For 12 crystals that contain germanium, we collect here the density, volume per atom and formation energy as obtained from PET-OMAD-S calculations carried out in UPET 0.3.1. The mean atomic mass is not a result of the calculations but follows directly from the chemical formula.

| crystal | structure | density (g/cm³) | mean atomic mass (u) | volume per atom (Å³) | formation energy (eV/atom) |
|---|---|---|---|---|---|
| SiGe2C | Cm | 4.4 | 46.34 | 17.315 | 0.4536 |
| Pd6Si2Ge | P-6 | 10.0 | 85.26 | 14.154 | -0.7198 |
| CaSiGe | R3m | 3.5 | 46.93 | 22.554 | -0.4664 |
| RhGe | P2_13 | 10.3 | 87.77 | 14.167 | -0.5749 |
| SiGe3 | P2_1/m | 4.6 | 61.49 | 21.974 | 0.0133 |
| Mg2SiGeN4 | P2_1 | 3.8 | 25.67 | 11.211 | -1.0040 |
| TiNbSiGe | Pmm2 | 6.4 | 60.37 | 15.601 | -0.4878 |
| TiPt3Si3Ge | Pm | 10.7 | 98.75 | 15.321 | -0.6207 |
| PdPt3Si2Ge2 | Cc | 12.0 | 111.64 | 15.429 | -0.6199 |
| Ge2BiSb3Se8 | C222 | 6.2 | 96.52 | 25.712 | -0.1802 |
| Pt2Ge | P-62m | 16.9 | 154.26 | 15.179 | -0.3779 |
| Ge5Sn2C | Pm | 5.6 | 76.57 | 22.642 | 0.5044 |

Crystals with a larger volume per atom tend to have a higher formation energy as well. Among the departures from this tendency is CaSiGe. Its volume per atom of 22.554 Å³ exceeds the 17.315 Å³ of SiGe2C, whereas its formation energy (-0.4664 eV/atom) is lower than the 0.4536 eV/atom found for SiGe2C. The crystals CaSiGe and Ge5Sn2C have nearly the same volume per atom, 22.554 Å³ and 22.642 Å³, yet their formation energies differ clearly, at -0.4664 eV/atom and 0.5044 eV/atom. It should be kept in mind that such calculations say nothing about whether every one of these crystals can be synthesised. Some are known only on paper.